Results: volume per atom and formation energy of crystals of space group R-3m

This page collects the volume per atom and formation energy of 15 crystals of space group R-3m, as calculated with PBE in VASP. The mean atomic mass depends only on the formula, so it is not an outcome of the calculations.

```json
[
  {"crystal": "CdPb3Se4", "mean atomic mass (u)": 131.24, "volume per atom (Å³)": 28.33, "formation energy (eV/atom)": -0.54},
  {"crystal": "Hg4Te3Se", "mean atomic mass (u)": 158.02, "volume per atom (Å³)": 27.85, "formation energy (eV/atom)": -0.02},
  {"crystal": "HgSnSe2", "mean atomic mass (u)": 119.31, "volume per atom (Å³)": 25.91, "formation energy (eV/atom)": -0.25},
  {"crystal": "GaCd3", "mean atomic mass (u)": 101.74, "volume per atom (Å³)": 22.14, "formation energy (eV/atom)": 0.03},
  {"crystal": "Au3Pd3Sb2", "mean atomic mass (u)": 144.21, "volume per atom (Å³)": 18.62, "formation energy (eV/atom)": -0.19},
  {"crystal": "In2Fe3", "mean atomic mass (u)": 79.43, "volume per atom (Å³)": 16.21, "formation energy (eV/atom)": 0.12},
  {"crystal": "Al3Pt2", "mean atomic mass (u)": 94.22, "volume per atom (Å³)": 15.83, "formation energy (eV/atom)": -0.39},
  {"crystal": "Hf2SiC", "mean atomic mass (u)": 99.27, "volume per atom (Å³)": 15.63, "formation energy (eV/atom)": -0.75},
  {"crystal": "La2Cr2Fe15", "mean atomic mass (u)": 64.18, "volume per atom (Å³)": 13.70, "formation energy (eV/atom)": 0.09},
  {"crystal": "Cu5Ir", "mean atomic mass (u)": 84.99, "volume per atom (Å³)": 13.54, "formation energy (eV/atom)": 0.39},
  {"crystal": "Co4RuSi10", "mean atomic mass (u)": 41.18, "volume per atom (Å³)": 13.27, "formation energy (eV/atom)": -0.43},
  {"crystal": "CrAgO2", "mean atomic mass (u)": 47.97, "volume per atom (Å³)": 12.30, "formation energy (eV/atom)": -1.36},
  {"crystal": "Sc8AlGaN10", "mean atomic mass (u)": 29.82, "volume per atom (Å³)": 11.07, "formation energy (eV/atom)": -1.61},
  {"crystal": "Nb5CN4", "mean atomic mass (u)": 53.26, "volume per atom (Å³)": 10.91, "formation energy (eV/atom)": -0.93},
  {"crystal": "Ti4NbN5", "mean atomic mass (u)": 35.44, "volume per atom (Å³)": 9.83, "formation energy (eV/atom)": -1.59}
]
```

Of all the entries, CdPb3Se4 comes out with the largest volume per atom (28.33 Å³) and Ti4NbN5 with the smallest volume per atom (9.83 Å³). There is a general tendency here: where the mean atomic mass is higher, the volume per atom is usually larger as well. One exception is Au3Pd3Sb2 against HgSnSe2: Au3Pd3Sb2 has the higher mean atomic mass (144.21 u against 119.31 u), yet its volume per atom is smaller, at 18.62 Å³ compared with 25.91 Å³.